Using PBEsol in the unnamed code, I worked out the Poisson's ratio, shear modulus and lattice parameter a for 12 crystals of space group Pmm2 that contain phosphorus, and these calculated values make up the table below.

| crystal | Poisson's ratio | shear modulus (GPa) | a (Å) |
|---|---|---|---|
| TaGaCd2P4 | 0.386 | 17.8 | 3.942 |
| In6Sb3AsP2 | 0.300 | 23.7 | 4.413 |
| In3As2P | 0.297 | 27.6 | 4.255 |
| AlIn3SbAsP2 | 0.290 | 29.6 | 4.250 |
| GaIn5SbP5 | 0.295 | 30.0 | 4.174 |
| AlTlAsP | 0.289 | 31.1 | 4.099 |
| Al2In2SbAsP2 | 0.286 | 32.2 | 4.181 |
| AlGa3Sb3P | 0.259 | 33.6 | 4.209 |
| Al3InSbAsP2 | 0.280 | 35.5 | 4.085 |
| GaInAsP | 0.272 | 36.5 | 4.064 |
| Al3SbAsP | 0.272 | 37.1 | 4.076 |
| Al4SbAsP2 | 0.273 | 39.0 | 4.022 |

In most cases a higher shear modulus goes with a lower Poisson's ratio. One exception concerns Al4SbAsP2 and AlGa3Sb3P. The shear modulus is higher for Al4SbAsP2 (39.0 GPa) than for AlGa3Sb3P (33.6 GPa), while the Poisson's ratio of Al4SbAsP2, at 0.273, is higher than that of AlGa3Sb3P, at 0.259.

Averaged over the 7 crystals that contain aluminium, the shear modulus is 34.0 GPa, compared with 27.1 GPa for the rest. Al4SbAsP2 comes out with the highest shear modulus in the table, 39.0 GPa, whilst TaGaCd2P4 has the lowest shear modulus, 17.8 GPa.